# Computed formation energy and elastic constant C33 of crystals that contain nitrogen

We ran PET-OMat-S calculations in UPET on 10 crystals that contain nitrogen, and the table shows the resulting formation energy and elastic constant C33.

```
crystal	structure	formation energy (eV/atom)	C33 (GPa)
BeSiN2	P-6m2	-0.174	184.9
HfGe5N8	I-4	-0.245	199.8
InBN2	I-42d	-0.283	226.4
CaCN2	R-3m	-0.980	191.3
TiVCrN3	P3m1	-1.083	361.1
ZrTa2Nb2N5	R3m	-1.096	317.9
HfNbAlN3	P3m1	-1.275	432.6
Ti4SiN3	P6_3/mmc	-1.520	362.2
Ti3NbN4	R-3m	-1.572	420.3
Y2Sc4AlN7	R3m	-1.726	390.5
```

BeSiN2 shows the highest formation energy in this set, −0.174 eV/atom, and Y2Sc4AlN7 the lowest, −1.726 eV/atom. Sorting the table by elastic constant C33 shows the formation energy mostly falling, so crystals with a higher elastic constant C33 usually have a lower formation energy. The tendency does not hold for HfNbAlN3 and Y2Sc4AlN7. Although the elastic constant C33 of HfNbAlN3 is higher (432.6 GPa against 390.5 GPa), its formation energy is higher than that of Y2Sc4AlN7 (−1.275 eV/atom against −1.726 eV/atom).